### Maximum gap near the Fermi level and distance to the site's neighbours of point defects in crystals that contain tin

The table lists maximum gap near the Fermi level and distance to the site's neighbours for 15 point defects in crystals that contain tin, calculated with rVV10 in the unnamed plane-wave code.

```
crystal     crystal structure                                                              defect  max. gap near the Fermi level (eV)  mean distance to neighbours (Å)
Ga2SnI6                    R3                                          In-doped, cell of 36 atoms                               1.209                            3.258
SnPbTeSe                  R3m                                          Sb-doped, cell of 28 atoms                               0.288                            3.093
SnBiSbTe4                C2/m                                          Ag-doped, cell of 42 atoms                               0.331                            3.089
GeSnI2Br2                P2/m                                          Ga-doped, cell of 24 atoms                               1.173                            3.002
HfSnSe2S2                P3m1                                          Te-doped, cell of 24 atoms                               0.217                            2.905
GeSnSe2                Pmn2_1                                          Cl-doped, cell of 32 atoms                               0.486                            2.894
CdSn5S6                    Pm                                          In-doped, cell of 24 atoms                               0.239                            2.749
SnS                      Pnma  P-doped, +2.4% biaxial strain in the (100) plane, cell of 32 atoms                               0.861                            2.718
Pt2Sn3S10                C2/m                                          As-doped, cell of 45 atoms                               0.613                            2.715
SnS2                   P6_3mc                                                            12.5% Se                               0.873                            2.605
Sn2AsPCl2                  Pm                                                               25% S                               1.055                            2.598
Sn2SeS                 Pmn2_1                                                            6.25% Al                               0.587                            2.533
Hf2SnSe3S3               P3m1                                          Al-doped, cell of 36 atoms                               0.229                            2.503
SnPb3O4                  I4mm                                          Sb-doped, cell of 32 atoms                               0.818                            2.118
SnC                    P6_3mc                     25% V, +0.8% biaxial strain in the (0001) plane                               0.389                            2.073
```

Here the distance to the site's neighbours gives no clear indication of the maximum gap near the Fermi level. The distance to the site's neighbours is largest for In-doped Ga2SnI6 (3.258 Å) and smallest for SnC with 25% V (2.073 Å).